## Calculated formation energy, elastic constant C33, density and maximum zone-centre phonon frequency without LO shift of crystals of space group P6_3/mmc that contain germanium

For 6 crystals of space group P6_3/mmc that contain germanium, the table gives the formation energy, elastic constant C33, density and maximum zone-centre phonon frequency without LO shift obtained from PET-OMat-S calculations in UPET 0.3.1.

```
crystal,formation energy (eV/atom),C33 (GPa),density (g/cm³),"max. phonon at Γ, no LO shift (cm⁻¹)"
MnPtGe,-0.305,110.42,11.61,223
NiPtGe,-0.250,208.90,12.79,240
NiIrGe,-0.128,271.57,13.12,252
YCrGe3,-0.341,161.70,6.53,323
Fe3GeC2,0.179,220.49,7.44,603
GaGeN2,0.359,503.05,5.74,795
```

Taken over the whole table, a higher elastic constant C33 is mostly found together with a higher formation energy. With a formation energy of -0.305 eV/atom, MnPtGe exceeds YCrGe3 (-0.341 eV/atom) in this respect, yet the elastic constant C33 of MnPtGe, 110.42 GPa, is lower than that of YCrGe3, 161.70 GPa.